**Computed minimum optical phonon frequency and band gap of crystals of space group I4/mmm that contain nitrogen**

The minimum optical phonon frequency and band gap given here for 11 crystals of space group I4/mmm that contain nitrogen came from r2SCAN calculations run in VASP 6.6.1.

```
crystal  min. optical phonon at Γ (cm⁻¹)  band gap (eV)
Y2Ga3N5                           -304.6          0.899
Y2Al3N5                           -300.9          0.738
AlIn4N5                           -263.0          0.712
Sc3AlN4                            -92.8          0.773
Cu2CN2                              30.4          0.394
Zr2N2O                             168.2          2.038
RbN2                               172.8          0.000
MgN2                               183.3          0.000
BaN2                               220.8          0.000
SrN2                               247.9          0.000
CaN2                               282.4          0.000
```

In most pairs of crystals, the one with the larger band gap had the lower minimum optical phonon frequency. Not every pair followed it. Zr2N2O had a larger band gap than Y2Al3N5 (2.038 eV against 0.738 eV), but a minimum optical phonon frequency of 168.2 cm⁻¹, which was higher than the -300.9 cm⁻¹ of Y2Al3N5.

Negative values in the phonon table marked imaginary frequencies. A structure with one of these was not stable as given.